# Worked example: minimum direct gap, volume per atom and effective electron mass of crystals of two elements

We begin with a table of 7 crystals of two elements, giving the minimum direct gap, volume per atom and effective electron mass of each as calculated with vdW-DF-cx in the program SIESTA.

```
crystal,structure,minimum direct gap (eV),volume per atom (Å³),electron mass (mₑ)
CaBr2,Pnnm,4.51,32.2,0.812
MgS,rock salt,3.76,18.0,0.330
TiCl4,P2/c,2.42,24.7,3.816
PbO,P4/nmm,1.95,20.4,0.295
SnO2,I4/m,1.58,15.7,0.285
ZnO,P4_2/mnm,0.96,12.6,0.168
Ga3Os,P4_2/mnm,0.86,18.1,0.569
```

No crystal in the table exceeds the volume per atom of CaBr2, which is 32.2 Å³, and none falls below that of ZnO, which is 12.6 Å³. As a general tendency, where the volume per atom is larger, the effective electron mass is larger too. Compare CaBr2 with TiCl4: CaBr2 has the larger volume per atom, 32.2 Å³ as against 24.7 Å³, and yet its effective electron mass (0.812 mₑ) is smaller than that of TiCl4 (3.816 mₑ). If we group together the 3 crystals that contain oxygen, their volumes per atom average 16.2 Å³. The other crystals average 23.2 Å³.